For 15 crystals of space group P6/mmm, the densities of states near the Fermi level were calculated with r2SCAN using VASP 6.6.1. The results are collected in the following table. The structures used here are those obtained from a relaxation with PBEsol. The column for mean atomic mass requires no calculation of the kind described above. It is determined by the formula.

```
crystal,DOS within 0.2 eV of the Fermi level (states/eV per atom),mean atomic mass (u)
HfB2,0.09,67
LiC6,0.15,11
CaZn5,0.30,61
ScZn5,0.33,62
SrZn5,0.34,69
CuSn,0.39,91
FeSn,0.49,87
SrPt5,0.54,177
CaPt5,0.54,169
LaMn2Ag3,0.60,95
LaPt5,0.67,186
GdNi5,0.74,75
LaRu3Si2,0.85,83
LaRu3Pb2,0.85,143
YRu3Pb2,0.90,134
```

The highest density of states near the Fermi level in the table belongs to YRu3Pb2, at 0.90 states/eV per atom. The lowest belongs to HfB2, at 0.09 states/eV per atom. On the whole, the mean atomic mass is higher where the density of states near the Fermi level is higher, though the tendency is not strict. LaRu3Si2 and SrPt5 run against this tendency. LaRu3Si2 has the higher density of states near the Fermi level of the two (0.85 states/eV per atom against 0.54 states/eV per atom), yet its mean atomic mass is lower (83 u against 177 u). The 3 crystals that contain ruthenium have a mean density of states near the Fermi level of 0.87 states/eV per atom, the remaining ones a mean of 0.43 states/eV per atom.